### Crystals of space group P3m1: formation energy and volume per atom

Listed below are 17 crystals of space group P3m1 with their formation energy and volume per atom. These are calculated values, obtained with r2SCAN+D3(BJ) in VASP. The mean atomic mass follows from the formula alone and was not calculated.

```
crystal      formation energy (eV/atom)  volume per atom (Å³)  mean atomic mass (u)
GaBiTeSe2                         -0.34                 27.05                112.85
ScInTe3                           -0.72                 34.70                108.52
TiWTeS3                           -0.88                 20.49                 75.91
HfPt3Te4Se4                       -0.57                 24.85                132.50
TiWSeS3                           -1.10                 19.09                 67.81
SrHg2SnO5                         -1.14                 13.74                 76.39
NbPt2Te3Se3                       -0.49                 24.00                122.53
Sc5SbTe7Se2                       -1.29                 28.91                 93.18
W3MoSeS7                          -0.96                 18.24                 79.24
GePb2C                             1.00                 24.70                124.76
GeSn2C                             0.64                 21.76                 80.52
Mo2SeS3                           -0.97                 18.47                 61.18
Sn2SeS3                           -0.55                 23.79                 68.76
Si4PbC5                            0.17                 11.69                 37.96
NbSnS4                            -0.87                 21.28                 56.64
TaWSe2S2                          -0.91                 19.95                 97.81
SbAs5Te7Se2                       -0.02                 27.49                103.17
```

Crystals with a larger volume per atom tend, on the whole, to have a higher mean atomic mass as well. An exception can be seen in Sc5SbTe7Se2, whose volume per atom (28.91 Å³) is larger than that of NbPt2Te3Se3 (24.00 Å³), while its mean atomic mass (93.18 u) is lower than that of NbPt2Te3Se3 (122.53 u). Another exception is NbSnS4, whose volume per atom of 21.28 Å³ is larger than that of SrHg2SnO5 (13.74 Å³), while its mean atomic mass (56.64 u) is nonetheless lower than the value for SrHg2SnO5 (76.39 u).